# A table of density of states near the Fermi level and Fermi velocity for crystals of two elements

Here we look at 7 crystals of two elements. For each one, PBEsol calculations in FLEUR gave the density of states near the Fermi level and Fermi velocity shown in the table. Before these calculations, the structures had been relaxed with a different method, PBE.

```
crystal              DOS within 0.2 eV of the Fermi level (states/eV per atom)  mean Fermi velocity (×10⁵ m/s)
Zn3Cd (Pmm2)                                                             0.269                           11.01
TlBi2 (P6/mmm)                                                           0.491                           10.22
TaSi2 (I4/mmm)                                                           0.281                            7.58
NbSi2 (I4/mmm)                                                           0.315                            6.75
VSi2 (I4/mmm)                                                            0.410                            4.97
AuPt (P4/mmm)                                                            0.841                            4.73
Al2W (antifluorite)                                                      1.162                            3.75
```

Crystals with a higher Fermi velocity mostly have a lower density of states near the Fermi level. Not every pair follows this. For TlBi2 and NbSi2 the Fermi velocity is 10.22 ×10⁵ m/s and 6.75 ×10⁵ m/s, and the density of states near the Fermi level is 0.491 states/eV per atom and 0.315 states/eV per atom, so TlBi2 has the higher Fermi velocity but the higher density of states near the Fermi level. Start with the extremes: the density of states near the Fermi level is highest for Al2W, at 1.162 states/eV per atom, and lowest for Zn3Cd, at 0.269 states/eV per atom.